### Minimum direct gaps of crystals of four elements: calculated values

The table below gives the minimum direct gaps of 19 crystals of four elements, calculated with HSEsol in VASP 6.6.1. The structures were not relaxed in these calculations but had been relaxed with r2SCAN+rVV10 before. I should add that the mean atomic mass comes from the formula, not from the calculations.

```
crystal       structure  mean atomic mass (u)  minimum direct gap (eV)
Al2B4P3N3          Amm2                 19.35                     1.92
PdAs6H12O4         C2/m                 27.48                     1.76
Al2B4As3N3         Amm2                 30.33                     1.75
ScPbPBr2          P-6m2                 88.59                     1.66
ScPbPCl2          P-6m2                 70.81                     1.63
PdH12N6O4          C2/m                 11.59                     1.61
ScPbPI2           P-6m2                107.39                     1.38
ScGeBiTe4           R3m                119.57                     1.19
GeSnTeSe          P-6m2                 99.48                     1.19
Sc6Sn3Te11Se         Cm                100.40                     1.12
ScGe2SbS5          P3m1                 52.48                     1.08
ScGeBi3Se7         P3m1                108.11                     1.06
ZnSnTeSe          P-6m2                 97.67                     0.93
ScGe2SbSe5         P3m1                 78.54                     0.91
Sn3Bi6Te11Se         Cm                147.27                     0.83
ScGe2SbTe5         P3m1                105.55                     0.69
Bi3SbTe5Se           Cm                146.57                     0.58
Sn3Sb6Te11Se         Cm                122.35                     0.48
Ge2BiSb3Te8          Pm                124.31                     0.45
```

The largest minimum direct gap belongs to Al2B4P3N3 (1.92 eV), and the smallest minimum direct gap to Ge2BiSb3Te8 (0.45 eV). Crystals with a larger minimum direct gap tend, on the whole, to have a lower mean atomic mass. This does not hold for ScPbPI2 and ScGe2SbSe5. The minimum direct gap of ScPbPI2 is larger, at 1.38 eV against 0.91 eV, but its mean atomic mass is higher, at 107.39 u against 78.54 u. Comparing ScGeBiTe4 with ZnSnTeSe gives a further counterexample: the minimum direct gap is 1.19 eV for ScGeBiTe4 and 0.93 eV for ZnSnTeSe, whereas the mean atomic mass is 119.57 u for ScGeBiTe4 and 97.67 u for ZnSnTeSe, so the mean atomic mass of ScGeBiTe4 is higher despite its larger minimum direct gap. The 3 crystals that contain nitrogen have a mean minimum direct gap of 1.76 eV, the others one of 1.06 eV. Although the minimum direct gap of ScPbPCl2 and that of PdH12N6O4 are almost equal, at 1.63 eV and 1.61 eV, their mean atomic mass differs clearly: 70.81 u against 11.59 u. The calculations do not establish that all of these crystals can be made. Some of them have so far been described only on paper.